We computed the work function and density of states near the Fermi level of 7 films that contain hafnium at the vdW-DF2 level in SIESTA, and the table gathers the values. We used structures that had previously been relaxed with PBEsol.

\begin{tabular}{lrrrr}
\hline
crystal & crystal structure & film & work function (eV) & DOS within 0.2 eV of the Fermi level (states/eV per atom) \\
\hline
Hf4Ti2Ta9(001) & – & 9 Å, Ti at the surface & 3.285 & 1.33 \\
HfTiGe2(010) & Amm2 & 3.8 Å & 3.982 & 1.27 \\
Zr2Hf4Ta9(001) & – & 9 Å, Zr at the surface & 3.067 & 1.18 \\
Hf2Ta3(001) & – & 9 Å, Hf at the surface & 3.197 & 1.16 \\
Sc2Hf4Ta9(001) & – & 9 Å, Sc at the surface & 2.840 & 1.12 \\
Hf2TiN3(001) & Immm & 18.7 Å & 3.305 & 0.52 \\
HfC(001) & rock salt & 9.2 Å & 3.962 & 0.16 \\
\hline
\end{tabular}

Looking at the density of states near the Fermi level, the largest value belongs to Hf4Ti2Ta9(001) (1.33 states/eV per atom) and the smallest to HfC(001) (0.16 states/eV per atom). Comparing the density of states near the Fermi level with the work function, no clear trend emerges across these crystals. Splitting the table, we find a mean density of states near the Fermi level of 1.20 states/eV per atom for the 4 crystals that contain tantalum and of 0.65 states/eV per atom for all others.